# Values of minimum direct gap and formation energy for crystals with the half-Heusler structure

Calculations with r2SCAN in VASP 6.6.1 gave minimum direct gap and formation energy for 7 crystals with the half-Heusler structure. The table collects the results. The column of mean atomic mass needs no calculation. The formula fixes it.

| crystal | minimum direct gap (eV) | mean atomic mass (u) | formation energy (eV/atom) |
|---|---|---|---|
| NbInPt | 0.7 | 134.27 | -0.5635 |
| NbGaPt | 0.7 | 119.24 | -0.7313 |
| RbAgSe | 0.8 | 90.77 | -0.4571 |
| NbTlPt | 0.9 | 164.12 | -0.2225 |
| HfNiGe | 1.5 | 103.27 | -0.8190 |
| TiIrSb | 2.0 | 120.62 | -0.9590 |
| TiNF | 2.6 | 26.96 | -2.1335 |

Crystals with a larger minimum direct gap mostly have a lower formation energy. The rule has exceptions. The tendency fails for NbTlPt and NbGaPt. The minimum direct gap is 0.9 eV for NbTlPt and 0.7 eV for NbGaPt. The formation energy is -0.2225 eV/atom for NbTlPt and -0.7313 eV/atom for NbGaPt, so that of NbTlPt is higher. The formation energy ranges from -2.1335 eV/atom for TiNF to -0.2225 eV/atom for NbTlPt.